We calculate band gaps for 12 crystals that contain chlorine with HSE06, using the unnamed plane-wave code, and list them below. The mean atomic mass is not a calculated result. It follows from the formula.

| crystal | structure | band gap (eV) | mean atomic mass (u) |
|---|---|---|---|
| CaCl2 | rutile | 6.87 | 37 |
| CsCl | CsCl type | 6.60 | 84 |
| RbCl | rock salt | 6.25 | 60 |
| NaCl | zinc blende | 6.20 | 29 |
| RbCl | Pm-3m | 6.19 | 60 |
| RbCl | CsCl type | 6.19 | 60 |
| CsCl | rock salt | 6.13 | 84 |
| KCl | P6_3/mmc | 6.02 | 37 |
| LiCl | CsCl type | 5.70 | 21 |
| CdCl2 | R-3m | 4.80 | 61 |
| Mg2NCl | R-3m | 3.66 | 25 |
| CsPbCl3 | cubic perovskite | 2.78 | 89 |

The band gap is largest for CaCl2, at 6.87 eV, and smallest for CsPbCl3, at 2.78 eV. The band gap and the mean atomic mass show no clear relation here. With almost equal band gaps (6.20 eV and 6.13 eV), NaCl and CsCl (rock salt) still differ clearly in mean atomic mass: 29 u against 84 u.